Calculated longitudinal speed of sound, transverse speed of sound and elastic constant C12 of crystals that contain tin

Listed below are 10 crystals that contain tin with their longitudinal speed of sound, transverse speed of sound and elastic constant C12. These are calculated values, obtained with optB88-vdW in SIESTA. The mean atomic mass follows from the formula alone and was not calculated.

```
crystal       structure  longitudinal speed of sound (km/s)  mean atomic mass (u)  transverse speed of sound (km/s)  C12 (GPa)
Pt3Sn        Cu3Au type                                4.01                 176.0                               1.8     169.13
Sn4Se3S           Pm-3m                                4.07                  93.0                               2.3      14.16
NiSn          CsCl type                                3.92                  88.7                               1.1     105.94
Sr3SnO            Pm-3m                                4.59                  79.5                               2.9      24.89
CdSnP2            I-42d                                4.50                  73.3                               2.4      45.66
TiCo2Sn         Heusler                                5.73                  71.1                               3.0     140.56
Mg2Sn      antifluorite                                4.79                  55.8                               2.9      24.43
Rb2Sn2O5         P4/mmm                                4.66                  54.3                               2.4     107.78
Ca3SnO            Pm-3m                                5.73                  51.0                               3.6      29.50
Mg4SiSnO8         F-43m                                7.92                  26.6                               4.4     106.83
```

The elastic constant C12 does not follow the transverse speed of sound in any clear way here. The elastic constant C12 ranges from 14.16 GPa for Sn4Se3S to 169.13 GPa for Pt3Sn.